Manganese-doped crystals and their calculated substitution energy and density of states near the Fermi level

Calculations with r2SCAN in VASP supply the substitution energy and density of states near the Fermi level of 13 manganese-doped crystals, and these values make up the table below.

| crystal | crystal structure | defect | substitution energy (eV) | DOS within 0.4 eV of the Fermi level (states/eV per atom) |
|---|---|---|---|---|
| HfTa2C3 | I4/mmm | Mn-doped, cell of 30 atoms | 3.9 | 0.29 |
| HfTiSi2Ge2 | F222 | Mn-doped, cell of 36 atoms | 1.8 | 0.33 |
| TaSiAs | P4/nmm | Mn-doped, cell of 24 atoms | 1.7 | 0.23 |
| HfNi2Si2 | I4/mmm | Mn-doped, cell of 25 atoms | 1.1 | 0.51 |
| AlIr | CsCl type | Mn-doped, cell of 32 atoms | 1.1 | 0.12 |
| V2AlO4 | Imma | Mn-doped, cell of 28 atoms | 1.0 | 0.26 |
| WB2 | P6_3/mmc | Mn-doped, cell of 48 atoms | 0.7 | 0.26 |
| Ti | P6/mmm | Mn-doped, cell of 36 atoms | 0.6 | 1.05 |
| Ru | hcp | Mn-doped, cell of 36 atoms | 0.6 | 0.77 |
| RuB2 | Pmmn | Mn-doped, cell of 24 atoms | 0.1 | 0.21 |
| ThWB4 | Cmmm | Mn-doped, cell of 24 atoms | 0.0 | 0.26 |
| NbSnS2 | P6_3/mmc | Mn-doped, cell of 32 atoms | -0.1 | 0.33 |
| IrO2 | P4_2/mnm | Mn-doped, cell of 24 atoms | -3.0 | 0.43 |

No clear tendency links the density of states near the Fermi level with the substitution energy in this set of crystals. Averaged over the 3 crystals that contain hafnium, the substitution energy is 2.3 eV. For the remaining crystals the mean is 0.3 eV. The defect energies are for neutral defects, with atoms exchanged with the pure elements.